For 11 crystals of three elements, the table gives the mean nearest-neighbour distance and density. The calculations used LDA as implemented in CP2K 2026.2. Mean atomic masses are taken from the formulas, not from the calculations.

| crystal | structure | mean nearest-neighbour distance (Å) | mean atomic mass (u) | density (g/cm³) |
|---|---|---|---|---|
| SnPbP2 | P3m1 | 2.5256 | 97 | 5.6 |
| B8SbN7 | Fmm2 | 1.5087 | 19 | 3.1 |
| Cr2TeSe | P4mm | 2.4388 | 78 | 6.7 |
| InAlN2 | Cm | 1.9395 | 42 | 5.7 |
| YNiBi | half-Heusler | 2.7351 | 119 | 9.4 |
| Ga2SbAs | Pmn2_1 | 2.4784 | 84 | 5.6 |
| In2Bi3Sb | P-6m2 | 3.1808 | 163 | 9.4 |
| Zn3Se2S | Imm2 | 2.3407 | 64 | 5.2 |
| MgSc2C2 | P-6m2 | 2.1576 | 28 | 3.1 |
| MgHg2S3 | Imm2 | 2.4708 | 87 | 6.0 |
| Ga3AsP2 | I-4m2 | 2.3610 | 58 | 4.7 |

There is a tendency for the mean atomic mass to increase with the mean nearest-neighbour distance. The tendency does not hold for Ga2SbAs and MgHg2S3. Although the mean nearest-neighbour distance of Ga2SbAs is larger (2.4784 Å against 2.4708 Å), its mean atomic mass is lower (84 u against 87 u). At 3.1808 Å, the mean nearest-neighbour distance of In2Bi3Sb is the largest in the set. The mean nearest-neighbour distance of B8SbN7 is the smallest, at 1.5087 Å.